Using WC as implemented in FLEUR MaX-R8.1, we computed the minimum direct gaps of 8 crystals of space group P-4m2 that contain phosphorus. The table below summarizes these values. The crystal structures used here had been relaxed beforehand with a different method, PBE. The mean atomic mass listed here is fixed by the formula and is therefore not an outcome of the calculations.

| crystal | minimum direct gap (eV) | mean atomic mass (u) |
|---|---|---|
| Al2Ga4Sb3P3 | 0.2 | 66 |
| Ga2PN | 0.3 | 46 |
| GaInP2 | 0.6 | 62 |
| Ga2AsP | 0.7 | 61 |
| Al2AsP | 1.4 | 40 |
| Al2GaInP4 | 1.5 | 45 |
| GaAlP2 | 1.6 | 40 |
| Al2PN | 1.6 | 25 |

The mean minimum direct gap is 1.3 eV among the 5 crystals that contain aluminium and 0.5 eV among the rest. There is a broad tendency for the minimum direct gap to be smaller in crystals whose mean atomic mass is higher. The trend does not hold for GaInP2 and Ga2PN. Although the mean atomic mass of GaInP2, 62 u, is higher than that of Ga2PN, 46 u, its minimum direct gap is larger, at 0.6 eV against 0.3 eV.